## Crystals of space group R3m compared by elastic constant C33, elastic constant C12, minimum optical phonon frequency and transverse speed of sound

Here we give calculated elastic constant C33, elastic constant C12, minimum optical phonon frequency and transverse speed of sound for 19 crystals of space group R3m. All values come from PET-OMAD-S runs in UPET 0.3.1.

| crystal | C33 (GPa) | C12 (GPa) | min. optical phonon at Γ (cm⁻¹) | transverse speed of sound (km/s) |
|---|---|---|---|---|
| Al4GaP5 | 157.14 | 53.3 | 61 | 3.994 |
| Zr3Ta2Nb2N7 | 372.65 | 158.7 | 69 | 3.606 |
| AlBSb2 | 161.51 | 37.3 | 69 | 2.683 |
| GeSnSeS | 52.92 | 27.4 | 69 | 2.167 |
| YSc3In3N7 | 337.82 | 110.0 | 62 | 4.050 |
| Al3InAs4 | 123.19 | 42.5 | 40 | 2.729 |
| HfNbSiC | 269.95 | 111.7 | 131 | 2.534 |
| Zn3Be2TeS4 | 147.29 | 52.8 | 47 | 2.991 |
| VWAsC | 345.55 | 133.4 | 114 | 2.556 |
| In5As4P | 102.19 | 38.4 | 31 | 2.184 |
| Zn5Te3Se2 | 98.19 | 36.5 | 30 | 2.084 |
| Hf3CN | 329.39 | 82.7 | 87 | 2.788 |
| ZrHfRu2Sb2 | 167.08 | 117.5 | 62 | 1.633 |
| ZnCuSe2 | 100.83 | 57.3 | 52 | 1.675 |
| Al2Ga5Bi3As4 | 99.37 | 32.0 | 22 | 2.037 |
| In2SbAs | 85.94 | 28.5 | 39 | 1.972 |
| TaAlSiC | 316.30 | 117.3 | 158 | 3.255 |
| CdPb3Se3S | 73.23 | 39.7 | 39 | 1.621 |
| Ga2PN | 240.50 | 64.1 | 95 | 3.368 |

On the whole, entries whose minimum optical phonon frequency is higher also show a higher elastic constant C33. Despite a minimum optical phonon frequency of 69 cm⁻¹, higher than the 40 cm⁻¹ of Al3InAs4, GeSnSeS has an elastic constant C33 of 52.92 GPa, which is lower than the 123.19 GPa of Al3InAs4. Of all entries, TaAlSiC has the highest minimum optical phonon frequency, at 158 cm⁻¹, and Al2Ga5Bi3As4 the lowest, at 22 cm⁻¹. With almost equal minimum optical phonon frequencies, 61 cm⁻¹ for Al4GaP5 and 62 cm⁻¹ for YSc3In3N7, the two still differ clearly in elastic constant C33: 157.14 GPa against 337.82 GPa.